Table of volume per atom and band gap for crystals that contain arsenic

All values in the table were calculated with optB86b-vdW using VASP. They cover the volume per atom and band gap of 9 crystals that contain arsenic. These calculations do not show whether all of these crystals can be made. Some exist only on paper.

| crystal | structure | volume per atom (Å³) | band gap (eV) |
|---|---|---|---|
| AlInAsP | P3m1 | 24.471 | 0.67 |
| In5As4P | I-4m2 | 28.352 | 0.00 |
| MgSiAsP | I2_12_12_1 | 22.286 | 1.24 |
| Ga3AlAs4 | P3m1 | 23.240 | 0.46 |
| TaWMoAs3 | P3m1 | 16.618 | 0.00 |
| CdSiAsP | I2_12_12_1 | 22.806 | 1.08 |
| AlIn3As4 | Cm | 27.410 | 0.00 |
| NaMgAs | P4/nmm | 22.861 | 1.06 |
| B2AsN | P-4m2 | 9.636 | 0.00 |

Volume per atom and band gap show no consistent trend with respect to each other here. The volume per atom of Ga3AlAs4 (23.240 Å³) is close to that of NaMgAs (22.861 Å³). Their band gaps, 0.46 eV and 1.06 eV, are not.